Results for films with (100) faces: density of states near the Fermi level and work function

We calculate the density of states near the Fermi level and work function of 9 films with (100) faces with revPBE in Quantum ESPRESSO 7.5, and the table below gives the results. These calculations start from structures that we relax beforehand with PBE.

| crystal | crystal structure | film | DOS within 0.2 eV of the Fermi level (states/eV per atom) | work function (eV) |
|---|---|---|---|---|
| TiAu3(100) | I4/mmm | 8.5 Å | 0.74 | 4.575 |
| RhIrO4(100) | Cmmm | 9.6 Å | 0.73 | 6.127 |
| Y2AlSi2(100) | Immm | 12.2 Å | 0.60 | 3.475 |
| Sn(100) | I4_1/amd | 5.9 Å | 0.58 | 3.793 |
| ZrHfSi2(100) | P2_1/m | 10.6 Å | 0.51 | 3.521 |
| BaAl4(100) | – | 9 Å, Al at the surface | 0.50 | 3.392 |
| Al6Co(100) | – | 9 Å, Al at the surface | 0.47 | 4.053 |
| VO2(100) | rutile | 11.5 Å | 0.46 | 5.703 |
| W2MoSi6(100) | C2/m | 11.8 Å | 0.35 | 4.660 |

Sorting by work function leaves the density of states near the Fermi level without a clear pattern. With almost equal work function, 4.575 eV for TiAu3(100) and 4.660 eV for W2MoSi6(100), the two crystals still differ clearly in density of states near the Fermi level (0.74 states/eV per atom and 0.35 states/eV per atom).